The values of change in volume per atom, maximum gap near the Fermi level and distance to the site's neighbours shown here for 16 point defects in crystals that contain zirconium were obtained from calculations with PBEsol, run in the unnamed plane-wave code.

```
crystal       crystal structure                      defect  change in volume (%)  max. gap near the Fermi level (eV)  mean distance to neighbours (Å)
ZrHfGe2O8                   I-4   N-doped, cell of 24 atoms                   0.8                                2.66                           1.8232
Ba2ZrTiO6                 Fm-3m  Nb-doped, cell of 40 atoms                   1.1                                2.42                           1.9910
Zr3Ni3Sb4                 I-43d  Cu-doped, cell of 40 atoms                   0.4                                0.41                           2.6813
ZrTi2Pb3O9                   Pm  Tl-doped, cell of 30 atoms                  -0.4                                1.73                           2.7142
ZrHfSi2O8                 I-4m2   B-doped, cell of 48 atoms                  -1.3                                4.44                           1.4851
ZrSiO4                 I4_1/amd                    12.5% Sc                   0.0                                4.69                           2.2202
BaZrO3         cubic perovskite                     4.17% P                   2.7                                1.37                           2.4289
Ba2ZrO4                  I4/mmm   V-doped, cell of 35 atoms                  -2.4                                1.69                           1.9595
Zr3GeO8                    Cmmm   N-doped, cell of 24 atoms                   1.0                                1.20                           2.1091
ZrTiO4                     C2/m  Nb-doped, cell of 36 atoms                   1.3                                3.39                           1.9655
ZrTiPb2O6                  P4mm  Sb-doped, cell of 40 atoms                   0.8                                2.28                           1.9299
ZrHf2TiO8                  C222   S-doped, cell of 48 atoms                   1.1                                2.30                           2.4204
Zr2SN2                 P6_3/mmc                    12.5% As                   0.8                                0.43                           2.9869
ZrO2                     P2_1/c  Mn-doped, cell of 24 atoms                  -2.0                                1.76                           2.0889
Zr3Ti2Pb5O15                 Cm  Ga-doped, cell of 25 atoms                  -0.6                                0.71                           1.9753
ZrHfSiGeO8                  I-4  Ta-doped, cell of 48 atoms                  -0.5                                3.74                           2.1610
```

The change in volume per atom ranges from -2.4 % for V-doped Ba2ZrO4 to 2.7 % for BaZrO3 with 4.17% P. No clear connection between distance to the site's neighbours and change in volume per atom can be seen among these crystals. Although the distance to the site's neighbours of Nb-doped Ba2ZrTiO6 (1.9910 Å) is close to that of V-doped Ba2ZrO4 (1.9595 Å), the two differ noticeably in change in volume per atom, with 1.1 % against -2.4 %.